Listed here are 17 point defects in crystals that contain aluminium together with their outward shift of the neighbours and maximum shift of a host atom, as calculated in VASP 6.6.1 at the PBEsol level.

| crystal | crystal structure | defect | mean outward shift of neighbours (Å) | max. shift of a host atom (Å) |
|---|---|---|---|---|
| YSc2Al2N5 | R3m | Al vacancy (site 1 of 2), cell of 39 atoms | 0.117 | 0.13 |
| AlGa2PN2 | P3m1 | Ga vacancy (site 1 of 4), cell of 35 atoms | 0.493 | 0.49 |
| Al5As2P3 | R3m | Al vacancy (site 3 of 5), cell of 29 atoms | -0.237 | 0.31 |
| MgAlInO4 | R3m | In-on-Mg antisite, cell of 28 atoms | 0.097 | 0.14 |
| Mg2Al3InO8 | R-3m | Al vacancy, cell of 27 atoms | 0.208 | 0.30 |
| Nb6AlGa | Pm-3 | Nb vacancy, cell of 31 atoms | 0.009 | 0.20 |
| Al3In3SbAs5 | P3m1 | Al vacancy (next to 1 As and 3 Sb), cell of 35 atoms | -0.424 | 0.47 |
| LiAl2Rh | Heusler | Rh vacancy, cell of 31 atoms | 0.042 | 0.04 |
| AlIn5N6 | P3m1 | In vacancy (site 2 of 5), cell of 35 atoms | 0.186 | 0.26 |
| AlInPt | half-Heusler | Al-on-Pt antisite, cell of 24 atoms | 0.076 | 0.15 |
| AlF3 | ReO3 type | Al vacancy, cell of 31 atoms | 0.012 | 0.01 |
| Al5InN6 | Cm | N vacancy (site 6 of 6), cell of 35 atoms | -0.034 | 0.39 |
| AlGa5As2P4 | P3m1 | Ga vacancy (site 2 of 5), cell of 35 atoms | -0.187 | 0.24 |
| Al5GaSb2As4 | Cm | Ga-on-Sb antisite (next to 3 Al and 1 Ga), cell of 24 atoms | -0.095 | 0.15 |
| Ti2AlNi2Sb | R3m | Ni-on-Ti antisite (site 2 of 2), cell of 24 atoms | -0.011 | 0.06 |
| Al3NiPtRh | P4mm | Rh vacancy, cell of 23 atoms | -0.063 | 0.07 |
| AlGa2InAsP3 | Pm | As vacancy, cell of 31 atoms | -0.269 | 0.88 |

In this table there is no clear relation between the maximum shift of a host atom and the outward shift of the neighbours. Crystals that contain phosphorus, of which there are 4, have a mean maximum shift of a host atom of 0.48 Å. The rest average 0.18 Å.